### Table of c-axis product of resistivity and mean free path and c-axis Drude plasma energy for elemental crystals

This entry collects c-axis product of resistivity and mean free path and c-axis Drude plasma energy for 7 elemental crystals. The values come from LDA (VWN) calculations carried out in FLEUR. These calculations start from structures that had already been relaxed with PBEsol.

<table>
<tr><th>crystal</th><th>c-axis product of resistivity and mean free path (×10⁻¹⁶ Ω m²)</th><th>c-axis Drude plasma energy (eV)</th></tr>
<tr><td>Zn</td><td>7.37</td><td>10.51</td></tr>
<tr><td>Ru</td><td>3.76</td><td>9.62</td></tr>
<tr><td>Os</td><td>4.29</td><td>9.54</td></tr>
<tr><td>Ag</td><td>8.72</td><td>9.08</td></tr>
<tr><td>Cd</td><td>10.89</td><td>8.63</td></tr>
<tr><td>Hf</td><td>11.44</td><td>4.39</td></tr>
<tr><td>Ti</td><td>9.68</td><td>4.02</td></tr>
</table>

Hf has the largest c-axis product of resistivity and mean free path in the table, at 11.44 ×10⁻¹⁶ Ω m², while Ru has the smallest, at 3.76 ×10⁻¹⁶ Ω m². On the whole, the c-axis product of resistivity and mean free path tends to be smaller where the c-axis Drude plasma energy is higher. Zn and Ru run against this trend. The c-axis Drude plasma energy of Zn is higher (10.51 eV versus 9.62 eV), while its c-axis product of resistivity and mean free path is larger (7.37 ×10⁻¹⁶ Ω m² versus 3.76 ×10⁻¹⁶ Ω m²).